# Crystals of three elements and their birefringence, mean nearest-neighbour distance, electronic permittivity and minimum direct gap

Calculations with PBEsol in VASP 6.6.1 provided the birefringence, mean nearest-neighbour distance, electronic permittivity and minimum direct gap for the 8 crystals of three elements in the following table.

```
crystal            birefringence, extraordinary less ordinary index  mean nearest-neighbour distance (Å)  electronic relative permittivity  minimum direct gap (eV)
Li8HfO6 (R-3)                                                  0.03                               1.9264                              3.37                      5.7
LaAlO3 (P6_3/mmc)                                             -0.05                               1.9646                              4.08                      3.4
HfTiO4 (I4_1/a)                                               -0.19                               1.8926                              5.86                      3.3
Mg2SO (P4/mmm)                                                -0.02                               2.3782                              4.57                      3.1
Mg2SeS (I-42d)                                                 0.00                               2.4809                              4.44                      2.8
MgZn4S5 (I-4)                                                  0.00                               2.3345                              5.61                      2.3
Li4HN (I4_1/a)                                                -0.14                               1.9247                              5.35                      2.3
SrTiO3 (R3c)                                                  -0.03                               2.0532                              6.23                      2.1
```

Of all entries, Li8HfO6 has the largest minimum direct gap (5.7 eV) and SrTiO3 the smallest (2.1 eV). On the whole, the minimum direct gap runs against the electronic permittivity, with a higher electronic permittivity usually accompanied by a smaller minimum direct gap.

Compared with Mg2SeS, HfTiO4 has the higher electronic permittivity (5.86 against 4.44), but its minimum direct gap, 3.3 eV, is larger than the 2.8 eV of Mg2SeS. The 5 crystals that contain oxygen have a mean minimum direct gap of 3.5 eV, while the others average 2.5 eV.